# Computed work function and density of states near the Fermi level for films with (001) faces

The table below lists the work function and density of states near the Fermi level of 16 films with (001) faces. All values were calculated with PBE in VASP 6.6.1. Before these calculations, the structures were relaxed with PBEsol.

<table>
<tr><th>crystal</th><th>crystal structure</th><th>film</th><th>work function (eV)</th><th>DOS within 0.2 eV of the Fermi level (states/eV per atom)</th></tr>
<tr><td>IrO2(001)</td><td>rutile</td><td>9.5 Å</td><td>5.0</td><td>0.66</td></tr>
<tr><td>InTe(001)</td><td>rock salt</td><td>9.2 Å</td><td>4.3</td><td>0.40</td></tr>
<tr><td>HfSi(001)</td><td>Pnma</td><td>10.4 Å</td><td>4.0</td><td>0.63</td></tr>
<tr><td>Mo(001)</td><td>bcc</td><td>7.8 Å</td><td>4.0</td><td>1.38</td></tr>
<tr><td>Fe(001)</td><td>bcc</td><td>7.2 Å</td><td>3.9</td><td>1.18</td></tr>
<tr><td>Ni(001)</td><td>fcc</td><td>6.9 Å</td><td>4.9</td><td>1.78</td></tr>
<tr><td>NbGe2(001)</td><td>I4/mmm</td><td>17.0 Å</td><td>4.1</td><td>0.32</td></tr>
<tr><td>Ti(001)</td><td>fcc</td><td>12.2 Å</td><td>4.1</td><td>2.05</td></tr>
<tr><td>ZrGe(001)</td><td>rock salt</td><td>16.2 Å</td><td>4.3</td><td>0.21</td></tr>
<tr><td>CuSe2(001)</td><td>Pa-3</td><td>9.1 Å</td><td>5.0</td><td>0.67</td></tr>
<tr><td>AlMoB(001)</td><td>Cmcm</td><td>7.7 Å</td><td>4.4</td><td>0.50</td></tr>
<tr><td>ScSi(001)</td><td>Cmcm</td><td>5.5 Å</td><td>3.6</td><td>1.06</td></tr>
<tr><td>ScGe(001)</td><td>Cmcm</td><td>5.6 Å</td><td>3.6</td><td>1.05</td></tr>
<tr><td>ZrAgGe(001)</td><td>I4/mmm</td><td>7.2 Å</td><td>3.8</td><td>0.37</td></tr>
<tr><td>Rh(001)</td><td>fcc</td><td>9.5 Å</td><td>5.1</td><td>1.51</td></tr>
<tr><td>VO2(001)</td><td>P4_2/mnm</td><td>4.2 Å</td><td>4.8</td><td>0.34</td></tr>
</table>

Averaged over the 4 crystals that contain germanium, the work function was 3.9 eV, compared with 4.4 eV for the remaining crystals. Ordering the crystals by density of states near the Fermi level did not bring their work function into any evident pattern.